### Calculated density of states near the Fermi level and defect formation energy for point defects in crystals that contain sulfur

Below are the density of states near the Fermi level and defect formation energy of 10 point defects in crystals that contain sulfur. All values were calculated with r2SCAN+D3(BJ) using VASP.

```
crystal    crystal structure                                             defect  DOS within 0.4 eV of the Fermi level (states/eV per atom)  defect formation energy (eV)
GeSeS                  P-3m1  S-on-Ge antisite (next to 6 Se), cell of 54 atoms                                                       0.14                          1.36
Pt2Se3S                 P3m1                   H interstitial, cell of 25 atoms                                                       0.18                          0.70
NbWMo2S8                Imm2          S vacancy (site 4 of 4), cell of 23 atoms                                                       0.20                          3.36
TaSnS4                 P-3m1                   H interstitial, cell of 25 atoms                                                       0.24                          0.84
ZrHfTe2S2                 Pm                   H interstitial, cell of 25 atoms                                                       0.25                          0.99
Hf2TeSeS2               P3m1                  Li interstitial, cell of 25 atoms                                                       0.28                         -1.43
Hf2Te3S                 C2/m         Hf vacancy (8-fold site), cell of 35 atoms                                                       0.28                          5.32
HfNbS4                 P-3m1                Hf-on-Nb antisite, cell of 24 atoms                                                       0.28                         -1.86
Ta2WMoS8                  Cm         Ta vacancy (site 1 of 2), cell of 23 atoms                                                       0.36                          6.30
TiNb2PtS8               P3m1   Pt-on-S antisite (site 5 of 8), cell of 36 atoms                                                       0.39                          2.36
```

In these data, defect formation energy and density of states near the Fermi level do not appear to be related in any clear way. Density of states near the Fermi level ranges from 0.14 states/eV per atom for the S-on-Ge antisite in GeSeS to 0.39 states/eV per atom for the Pt-on-S antisite in TiNb2PtS8. Defect energies refer to neutral defects and to atoms exchanged with the pure elements.